Substitution energy, change in volume per atom and density of states near the Fermi level across point defects in crystals that contain niobium

Using VASP 6.6.1 with r2SCAN, we computed the substitution energy, change in volume per atom and density of states near the Fermi level of 15 point defects in crystals that contain niobium. The table summarizes the results.

```
crystal     crystal structure                      defect  substitution energy (eV)  change in volume (%)  DOS within 0.4 eV of the Fermi level (states/eV per atom)
Ti3NbO8                  Pmm2  Bi-doped, cell of 24 atoms                     5.242                 0.923                                                       0.30
NbN                 NiAs type  Cl-doped, cell of 36 atoms                     3.333                 2.504                                                       0.34
NbAlRu2               Heusler  Cd-doped, cell of 32 atoms                     2.720                 1.087                                                       0.24
Ta2NbN3                   P-6  Mo-doped, cell of 36 atoms                     2.443                -0.276                                                       0.18
TaNbC2                   R-3m   P-doped, cell of 28 atoms                     1.599                 3.357                                                       0.33
NbTe2                    C2/m  Bi-doped, cell of 27 atoms                     1.289                -0.363                                                       0.46
HfNbC2                 P4/mmm  Ta-doped, cell of 32 atoms                     0.849                -0.680                                                       0.28
TiNbAlC                 P-6m2  Sn-doped, cell of 32 atoms                     0.382                 0.904                                                       0.36
Hf2NbCN2                 P3m1  Zr-doped, cell of 24 atoms                     0.079                 0.363                                                       0.28
Ti7Nb3Si6               P-62m  Hf-doped, cell of 32 atoms                    -0.170                 0.776                                                       0.74
NbRu3              Cu3Au type  Ta-doped, cell of 32 atoms                    -0.174                 0.025                                                       1.06
NbSi3C4                  P3m1   V-doped, cell of 32 atoms                    -0.567                -1.391                                                       0.19
HfTa2Nb2C5                R3m   N-doped, cell of 30 atoms                    -1.060                -0.120                                                       0.29
TaNb2SiC4                P3m1   N-doped, cell of 32 atoms                    -1.830                -0.522                                                       0.40
Nb                        bcc  Pt-doped, cell of 32 atoms                    -1.887                -0.927                                                       1.24
```

Crystals with a higher substitution energy tend to have a larger change in volume per atom as well. Compare Mo-doped Ta2NbN3 and Sn-doped TiNbAlC: Mo-doped Ta2NbN3 has the higher substitution energy, 2.443 eV against 0.382 eV, yet its change in volume per atom of -0.276 % is smaller than the 0.904 % found for Sn-doped TiNbAlC. A further case is Bi-doped NbTe2 against Hf-doped Ti7Nb3Si6. With 1.289 eV, Bi-doped NbTe2 has the higher substitution energy (against -0.170 eV), but its change in volume per atom is smaller, at -0.363 % compared with 0.776 %. Taken as a group, the 3 crystals that contain silicon have a mean substitution energy of -0.856 eV, while the others have one of 1.235 eV. The defects are neutral, and their energies are for atoms exchanged with the pure elements.